## Results for crystals of space group Pm-3n that contain platinum: minimum optical phonon frequency, maximum zone-centre phonon frequency without LO shift and lattice parameter a

The minimum optical phonon frequency, maximum zone-centre phonon frequency without LO shift and lattice parameter a of 6 crystals of space group Pm-3n that contain platinum were computed in VASP 6.6.1 at the PBEsol level and are listed here.

```
crystal,min. optical phonon at Γ (cm⁻¹),"max. phonon at Γ, no LO shift (cm⁻¹)",a (Å)
V3Pt,92.52,299,4.754
Al3Pt,88.63,532,4.939
Ti3Pt,117.91,315,4.977
Ga3Pt,44.15,287,4.989
Nb3Pt,68.67,272,5.128
Hf3Pt,75.88,207,5.328
```

As the lattice parameter a increases, the maximum zone-centre phonon frequency without LO shift mostly decreases. Al3Pt and V3Pt run against this tendency: Al3Pt has the larger lattice parameter a (4.939 Å against 4.754 Å), yet its maximum zone-centre phonon frequency without LO shift is higher, 532 cm⁻¹ against 299 cm⁻¹. At 5.328 Å, the lattice parameter a of Hf3Pt is the largest in the set, and at 4.754 Å, that of V3Pt is the smallest.